The table below gives the elastic constant C44 and minimum optical phonon frequency of 12 crystals of space group P-6m2. All values were calculated with r2SCAN in the unnamed code.

```
crystal,C44 (GPa),min. optical phonon at Γ (cm⁻¹)
TaMo3N4,250,124
TiNbAlC,133,91
SrMgSi,20,102
Ta2AsP,195,153
ZrTaNb2N4,175,99
HfTi2NbN4,107,93
Mo2AsP,166,192
TaW2C3,222,123
NbW2C3,202,133
RbSr2AsBr2,13,40
ScGaIn2O6,82,80
RbSn2AsBr2,17,39
```

Of the crystals in the table, Mo2AsP has the highest minimum optical phonon frequency (192 cm⁻¹) and RbSn2AsBr2 the lowest (39 cm⁻¹). Crystals with a higher elastic constant C44 mostly have a higher minimum optical phonon frequency as well. Compare TaW2C3 with Mo2AsP. The elastic constant C44 of TaW2C3 is higher (222 GPa against 166 GPa), while its minimum optical phonon frequency is lower (123 cm⁻¹ against 192 cm⁻¹), contrary to the tendency.